### Computed values for crystals that contain lutetium: density and volume per atom

For 16 crystals that contain lutetium, we calculate the density and volume per atom with MACE-MPA-0, running the calculations in MACE 0.3.16, and collect the results in the table below. The mean atomic mass is listed for reference. It was not computed. It is fixed by the formula.

| crystal | structure | density (g/cm³) | mean atomic mass (u) | volume per atom (Å³) |
|---|---|---|---|---|
| LuScNb2O8 | I-4m2 | 5.301 | 44.5 | 13.93 |
| LuYB8 | Pmc2_1 | 5.849 | 35.0 | 9.95 |
| LuAl3O6 | R-3 | 5.920 | 35.2 | 9.87 |
| Lu2NbAlO7 | Cm | 6.103 | 52.9 | 14.39 |
| LuScGa2O6 | Cm | 6.205 | 45.5 | 12.19 |
| LuScGa2O6 | P-3m1 | 6.440 | 45.5 | 11.74 |
| Lu2CuS4 | I4/mmm | 6.537 | 77.4 | 19.66 |
| Lu2Ti2O7 | Fd-3m | 7.336 | 50.7 | 11.48 |
| LaLu4Y3O12 | Pm | 7.766 | 64.9 | 13.87 |
| Lu2TaNbO8 | Immm | 7.987 | 62.6 | 13.03 |
| LuZr | WC type | 8.503 | 133.1 | 25.99 |
| LuCo4B | P6/mmm | 9.642 | 70.3 | 12.10 |
| Lu2Hf2O7 | Fd-3m | 9.734 | 74.4 | 12.70 |
| LuTaO4 | P2_1 | 9.821 | 70.0 | 11.83 |
| Lu2BiN | P4/nmm | 10.773 | 143.2 | 22.08 |
| LuYTl6 | P4/mmm | 11.516 | 186.3 | 26.86 |

Which crystal has the highest density? It is LuYTl6, at 11.516 g/cm³. The lowest belongs to LuScNb2O8, at 5.301 g/cm³. The mean atomic mass and the density tend to rise together in this table. A crystal with a higher mean atomic mass will most often have a higher density. A few may break the pattern. The trend does not hold for every pair. Compare Lu2CuS4 with Lu2TaNbO8. The mean atomic mass of Lu2CuS4 is 77.4 u, that of Lu2TaNbO8 is 62.6 u. But the density of Lu2CuS4 is lower, at 6.537 g/cm³ against 7.987 g/cm³. Why is Lu2CuS4 the less dense one? Its atoms are heavier, so mass does not explain it. The volume does. Each atom of Lu2CuS4 occupies 19.66 Å³, against 13.03 Å³ in Lu2TaNbO8.